Crystals of three elements, calculated band gaps

ABINIT 10.8.3 calculations with LDA gave the band gaps of the 10 crystals of three elements tabulated below. Before these calculations, each structure was relaxed with PBE. The mean atomic mass is not calculated but follows from the formula.

| crystal | structure | band gap (eV) | mean atomic mass (u) |
|---|---|---|---|
| TiCO4 | I4_1/amd | 2.10 | 21 |
| Si4GeC5 | I-4m2 | 1.37 | 25 |
| Mg3GeO4 | Cmmm | 1.78 | 26 |
| TiGeO4 | Cmmm | 1.10 | 31 |
| HfTi3O8 | P-4m2 | 2.02 | 38 |
| YIn3N4 | Cmmm | 0.00 | 61 |
| Al5Sb3As2 | I-4m2 | 0.91 | 65 |
| HfWO4 | Cmmm | 0.00 | 71 |
| MnAuAs | P4/nmm | 0.00 | 109 |
| TaWMo2 | Heusler | 0.00 | 139 |

The band gap averages 1.74 eV among the 3 crystals that contain titanium and 0.58 eV among the others. As a rule, the band gap is smaller where the mean atomic mass is higher. The tendency fails for HfTi3O8 compared with Si4GeC5: mean atomic mass 38 u against 25 u, yet band gap 2.02 eV against 1.37 eV, so its band gap is larger despite its higher mean atomic mass.

With LDA, calculated band gaps are usually smaller than those measured.